Values of Debye temperature, shear modulus and effective electron mass for 12 crystals of three elements follow. They were calculated with PBEsol in GPAW.

\begin{tabular}{lrrr}
\hline
crystal & elastic Debye temperature (K) & shear modulus (GPa) & electron mass (mₑ) \\
\hline
YAlO3 (cubic perovskite) & 793.4 & 147 & 0.44 \\
RuAsP (Pmn2\_1) & 550.5 & 129 & 0.69 \\
RbMgF3 (cubic perovskite) & 469.0 & 47 & 0.46 \\
LiAlS2 (P3m1) & 358.0 & 17 & 0.26 \\
Li6BiAs (P4/mmm) & 335.2 & 28 & 0.36 \\
Li6BiSb (P4/mmm) & 302.8 & 25 & 0.34 \\
BaHfS3 (I4/mcm) & 294.2 & 37 & 0.32 \\
MgPbP2 (I-42d) & 244.8 & 22 & 0.06 \\
Zn4Te3Se (P-43m) & 235.1 & 25 & 0.09 \\
RbInSe2 (R-3m) & 209.6 & 19 & 0.13 \\
RbKS (P4/nmm) & 182.7 & 8 & 0.31 \\
Cd4Te3S (Pmm2) & 172.4 & 15 & 0.06 \\
\hline
\end{tabular}

Crystals with a higher Debye temperature mostly have a larger effective electron mass. MgPbP2 is an exception: its Debye temperature is higher than that of RbKS (244.8 K against 182.7 K), yet its effective electron mass is smaller (0.06 mₑ against 0.31 mₑ).